We consider here 9 single layers that contain sulfur, whose mean nearest-neighbour distance and band gap were computed with PW91 in Quantum ESPRESSO 7.5 and are listed in the table that follows.

```
crystal   mean nearest-neighbour distance (Å)  band gap (eV)
ReMoS4                                 2.3971          0.000
WMoS4                                  2.4159          1.690
ReSeS                                  2.4495          0.000
MoSeS                                  2.4592          1.533
WSeS                                   2.4668          1.682
InS                                    2.5526          1.627
SnS2                                   2.6029          1.524
InBiTe2S                               2.9048          0.557
BiSbTe2S                               2.9529          1.129
```

The mean nearest-neighbour distance does not appear to follow the band gap in any consistent way here.